For 8 crystals of space group Fm-3m that contain oxygen, we calculated the lattice parameter a and minimum direct gap with rev-vdW-DF2, using CP2K 2026.2, and the results are collected in the table below. The mean atomic mass listed here is fixed by the formula and is therefore not an outcome of the calculations.

\begin{tabular}{lrrr}
\hline
crystal & a (Å) & mean atomic mass (u) & minimum direct gap (eV) \\
\hline
Ba2NbInO6 & 8.39 & 57.84 & 3.6 \\
Sr2TaInO6 & 8.22 & 56.70 & 4.0 \\
Ba2YNbO6 & 8.51 & 55.25 & 2.9 \\
Sr2TaGaO6 & 7.93 & 52.19 & 4.1 \\
Sr2ZnWO6 & 7.99 & 52.05 & 3.2 \\
Ba2ScNbO6 & 8.28 & 50.85 & 2.6 \\
Sr2TaAlO6 & 7.82 & 47.92 & 3.7 \\
LuYAl2O6 & 7.36 & 41.38 & 2.9 \\
\hline
\end{tabular}

Of all the entries, Ba2YNbO6 reaches the largest lattice parameter a, 8.51 Å, whereas LuYAl2O6 shows the smallest, 7.36 Å. The mean atomic mass and the lattice parameter a largely move together, so a higher mean atomic mass mostly comes with a larger lattice parameter a. The trend does not hold for Sr2TaGaO6 and Ba2ScNbO6. Although the mean atomic mass of Sr2TaGaO6, 52.19 u, is higher than that of Ba2ScNbO6, 50.85 u, its lattice parameter a is smaller, at 7.93 Å against 8.28 Å. The lattice parameter a grows steadily along Sr2TaAlO6 7.82 Å, Sr2TaGaO6 7.93 Å, Sr2TaInO6 8.22 Å, in which only one element changes, each time to the next member down its group.

Calculations of this kind do not show whether all of these crystals can be made, and some of them exist only on paper.